# Computed elastic constant C33, volume per atom and bulk modulus for a set of crystals of space group P-6m2

I calculated the elastic constant C33, volume per atom and bulk modulus of 11 crystals of space group P-6m2 with MACE-MPA-0, using MACE, and the values are collected below.

| crystal | C33 (GPa) | volume per atom (Å³) | bulk modulus (GPa) |
|---|---|---|---|
| Ca3BiAs2P | 91.63 | 35.9 | 36.1 |
| Cr3Fe3Bi2 | 127.40 | 16.4 | 38.4 |
| CoAg3 | 159.29 | 16.4 | 99.8 |
| YAgO2 | 231.28 | 16.3 | 107.1 |
| Ta2P3 | 363.47 | 16.5 | 142.9 |
| Cu3Ru | 249.10 | 12.6 | 158.6 |
| Sc2GaInO6 | 226.71 | 12.4 | 162.3 |
| HfTaGaCo3 | 249.77 | 13.6 | 182.9 |
| Hf6AlSiC4 | 339.90 | 14.9 | 187.4 |
| Co2NiRu | 371.17 | 11.8 | 214.2 |
| HfNb3N4 | 544.67 | 11.0 | 338.9 |

Broadly, the bulk modulus falls as the volume per atom rises across the table, though not in every case. This does not hold for Hf6AlSiC4 and Cu3Ru. With 14.9 Å³ against 12.6 Å³, Hf6AlSiC4 has the larger volume per atom, yet its bulk modulus is higher: 187.4 GPa against 158.6 GPa.